# Computed values of mean nearest-neighbour distance and elastic constant C33: crystals that contain cadmium

The table lists mean nearest-neighbour distance and elastic constant C33 for 11 crystals that contain cadmium, calculated with PBE in CP2K. The mean atomic mass derives from the composition alone and was not part of the calculations. Not all of the crystals listed are necessarily obtainable, and calculations of this kind cannot decide this. Some exist only on paper.

| crystal | structure | mean atomic mass (u) | mean nearest-neighbour distance (Å) | C33 (GPa) |
|---|---|---|---|---|
| CdHg2Te3 | P3m1 | 149 | 2.886 | 56.98 |
| BaCd2Sb2 | P-3m1 | 121 | 3.076 | 57.43 |
| BaCd2As2 | P-3m1 | 102 | 2.907 | 75.76 |
| CdSnTeS | R3m | 98 | 2.889 | 15.08 |
| Cd2HgSeS2 | P3m1 | 95 | 2.604 | 78.84 |
| BaCd2AsP | P4mm | 94 | 2.798 | 60.58 |
| CdPtS2 | P4/mmm | 93 | 2.628 | 201.86 |
| Cd4TeSeS2 | P3m1 | 90 | 2.646 | 74.25 |
| BaCd2P2 | P-3m1 | 85 | 2.822 | 89.71 |
| CdS | wurtzite | 72 | 2.574 | 86.08 |
| ZnCdO2 | P3m1 | 52 | 2.053 | 179.26 |

Of all entries, CdPtS2 has the highest elastic constant C33, 201.86 GPa, and CdSnTeS the lowest elastic constant C33, 15.08 GPa. Crystals with a higher elastic constant C33 tend to have a lower mean atomic mass.

The tendency does not hold in every case. Compare CdPtS2 and CdS: the former has the higher elastic constant C33 (201.86 GPa against 86.08 GPa), but its mean atomic mass is higher (93 u against 72 u). BaCd2Sb2 and CdSnTeS also depart from the tendency. BaCd2Sb2 has the higher elastic constant C33 (57.43 GPa vs. 15.08 GPa) but the higher mean atomic mass (121 u vs. 98 u). Splitting the table into the 3 crystals that contain tellurium and the rest gives a mean elastic constant C33 of 48.77 GPa for the first group and 103.69 GPa for the second.